Computed layer spacing and band gap for sheets that contain iodine

Here are the layer spacing and band gap I calculated for 9 sheets that contain iodine, using LDA as implemented in CP2K.

\begin{tabular}{lrrr}
\hline
crystal & form & layer spacing (Å) & band gap (eV) \\
\hline
GeBi2I2 & 2 layers & 10.316 & 0.0 \\
Ag2IBr & turned 180°, I over Br & 7.727 & 1.0 \\
BiI3 & 3 layers & 6.709 & 2.3 \\
CoNiAsI & 2 layers & 6.459 & 0.0 \\
GaCuI4 & 2 layers & 6.600 & 0.0 \\
MnI2 & 3 layers & 6.606 & 0.9 \\
Cd2AsI & 2 layers & 7.481 & 0.0 \\
CaSnI2F2 & 2 layers & 8.905 & 1.6 \\
TiIN & 3 layers & 8.870 & 0.0 \\
\hline
\end{tabular}

The largest layer spacing belongs to GeBi2I2 and the smallest layer spacing belongs to CoNiAsI, with values of 10.316 Å and 6.459 Å. I looked for a link between the band gap and the layer spacing, but within this table there is none that stands out.